### Table of change in volume per atom and maximum gap near the Fermi level for bismuth-doped crystals

The table below collects the change in volume per atom and maximum gap near the Fermi level for 12 bismuth-doped crystals. Every value comes from an r2SCAN calculation carried out in the unnamed plane-wave code.

| crystal | crystal structure | defect | change in volume (%) | max. gap near the Fermi level (eV) |
|---|---|---|---|---|
| Pb5Se3S2 | C2/m | Bi-doped, cell of 30 atoms | -0.1 | 0.527 |
| SrCaTi2O6 | I-42m | Bi-doped, cell of 40 atoms | 0.9 | 2.762 |
| In2O3 | R-3c | Bi-doped, cell of 40 atoms | 1.7 | 1.313 |
| Al2CuAsSe2 | I-4m2 | Bi-doped, cell of 30 atoms | 2.4 | 0.543 |
| IrSnSe | P2_1/c | Bi-doped, cell of 36 atoms | 0.7 | 0.444 |
| CdCu2GeS4 | Pmn2_1 | Bi-doped, cell of 32 atoms | 3.4 | 0.909 |
| PbTiO3 | P2_1/m | Bi-doped, cell of 30 atoms | 0.6 | 2.316 |
| SiC | R3m | Bi-doped, cell of 40 atoms | 3.5 | 1.886 |
| Cs2TeCl6 | Fm-3m | Bi-doped, cell of 36 atoms | -0.2 | 2.728 |
| MgPbTeSe | R3m | Bi-doped, cell of 28 atoms | 0.1 | 0.770 |
| Mg2ZnO3 | P-3m1 | Bi-doped, cell of 48 atoms | 5.1 | 2.240 |
| BeTe | wurtzite | Bi-doped, cell of 36 atoms | 0.2 | 2.245 |

In this table, the maximum gap near the Fermi level and the change in volume per atom show no clear relation to each other. Of all entries, Bi-doped Mg2ZnO3 has the largest change in volume per atom, at 5.1 %, while Bi-doped Cs2TeCl6 has the smallest change in volume per atom, at -0.2 %.